Here we look at 9 silicon interstitials. Their defect formation energy and maximum shift of a host atom were calculated with MACE-MPA-0, using MACE, and are given in the table.

```
crystal   crystal structure                             defect  defect formation energy (eV)  max. shift of a host atom (Å)
SiGe                   Pmma  Si interstitial, cell of 33 atoms                         2.789                            0.1
Si3Ge                P2_1/m  Si interstitial, cell of 33 atoms                         2.665                            0.1
Si7Ge                  Amm2  Si interstitial, cell of 33 atoms                         2.849                            0.1
NiSi2              fluorite  Si interstitial, cell of 25 atoms                         4.442                            0.4
HfSi3O8                  C2  Si interstitial, cell of 25 atoms                         2.808                            1.0
ThPt2Si2             P4/nmm  Si interstitial, cell of 31 atoms                         2.898                            1.0
Si5Ge2                 Imm2  Si interstitial, cell of 29 atoms                         3.074                            1.3
SiO2                     C2  Si interstitial, cell of 25 atoms                        11.724                            1.6
Co3NiSi8             I4/mmm  Si interstitial, cell of 25 atoms                         3.179                            2.0
```

In general, the defect formation energy and the maximum shift of a host atom go up together, although not in every case. This does not hold for the Si interstitial in NiSi2 and the Si interstitial in Si5Ge2, though: the defect formation energy of the Si interstitial in NiSi2 is higher (4.442 eV compared with 3.074 eV), yet its maximum shift of a host atom is smaller than that of the Si interstitial in Si5Ge2 (0.4 Å compared with 1.3 Å).

The Si interstitial in Si7Ge and the Si interstitial in HfSi3O8 have nearly the same defect formation energy (2.849 eV and 2.808 eV), but their maximum shifts of a host atom are clearly different (0.1 Å and 1.0 Å). Looking at the defect formation energy, the two ends are the Si interstitial in SiO2 (11.724 eV) and the Si interstitial in Si3Ge (2.665 eV). We consider neutral defects only, with energies taken relative to the pure elements as the source and sink of atoms.